## A look at ionisation energy and band gap across sheets that contain molybdenum

We calculated ionisation energy and band gap for 8 sheets that contain molybdenum with PBE0@PBE, using GPAW, and put the results in the table below. All structures had already been relaxed with rev-vdW-DF2 before these calculations.

```json
[
  {"crystal": "MoO3", "form": "3 layers", "ionisation energy (eV)": 10.0, "band gap (eV)": 4.0},
  {"crystal": "CdMoTeO6", "form": "2 layers", "ionisation energy (eV)": 9.3, "band gap (eV)": 5.2},
  {"crystal": "WMoS4", "form": "single layer", "ionisation energy (eV)": 6.4, "band gap (eV)": 3.0},
  {"crystal": "MoS2", "form": "5 layers", "ionisation energy (eV)": 5.9, "band gap (eV)": 2.2},
  {"crystal": "WMoTe2Se2", "form": "single layer", "ionisation energy (eV)": 5.4, "band gap (eV)": 2.4},
  {"crystal": "MoTe2", "form": "single layer", "ionisation energy (eV)": 5.4, "band gap (eV)": 2.3},
  {"crystal": "WMoTe4", "form": "single layer", "ionisation energy (eV)": 5.3, "band gap (eV)": 2.3},
  {"crystal": "MoTeSe", "form": "2 layers", "ionisation energy (eV)": 4.7, "band gap (eV)": 1.8}
]
```

- CdMoTeO6 has the largest band gap here, 5.2 eV. At the other end is MoTeSe, with 1.8 eV.
- Roughly speaking, crystals with a larger band gap tend to have a higher ionisation energy too.
- WMoTe2Se2 and MoS2 don't follow the trend. The band gap of WMoTe2Se2 is 2.4 eV, that of MoS2 2.2 eV, yet WMoTe2Se2 has the lower ionisation energy: 5.4 eV against 5.9 eV.